### Longitudinal speed of sound and elastic constant C12 across crystals that contain lithium

For 9 crystals that contain lithium we now have longitudinal speed of sound and elastic constant C12, calculated at the PET-MAD-S 1.6 level in UPET 0.3.1. They are all in the table.

```
crystal	structure	longitudinal speed of sound (km/s)	C12 (GPa)
LiBi	P4/mmm	2.63	19.3
LiInTe2	P3m1	2.73	20.8
Li2AlGaTe4	I-4	3.32	20.0
LiInPtSn	F-43m	3.35	86.2
LiLu	CsCl type	3.46	40.1
Li3In	Fm-3m	3.50	22.8
LiZnSb	half-Heusler	4.07	28.3
LiAlSn	half-Heusler	5.15	31.0
LiTa2InN4	I-4m2	6.29	207.8
```

Of all crystals in the table, LiTa2InN4 has the highest longitudinal speed of sound (6.29 km/s) and LiBi the lowest longitudinal speed of sound (2.63 km/s). Roughly speaking, longitudinal speed of sound follows elastic constant C12: a higher elastic constant C12 mostly goes with a higher longitudinal speed of sound. Compare LiInPtSn with LiZnSb: elastic constant C12 is 86.2 GPa and 28.3 GPa, longitudinal speed of sound is 3.35 km/s and 4.07 km/s. So LiInPtSn has the higher elastic constant C12 but the lower longitudinal speed of sound.